The table below lists 13 crystals of space group R3m that contain sulfur together with their elastic constant C12 and Young's modulus, all of which were calculated with PET-OMAD-S in UPET 0.3.1.

| crystal | C12 (GPa) | Young's modulus (GPa) |
|---|---|---|
| Cu4TeSeS2 | 70 | 34 |
| ScCdPS | 55 | 28 |
| ZnAlPS | 51 | 102 |
| MgZn3HgS5 | 47 | 65 |
| CdZnS2 | 47 | 64 |
| InCdPS | 42 | 65 |
| Hg5Se4S | 41 | 37 |
| MgCd3Te2S2 | 36 | 39 |
| Mg2TeS | 34 | 36 |
| Ti4SeS7 | 31 | 71 |
| Ge4SeS7 | 31 | 90 |
| SnPbSeS | 30 | 63 |
| Pb4TeSeS2 | 26 | 62 |

In this table, the elastic constant C12 and the Young's modulus show no clear relation to each other.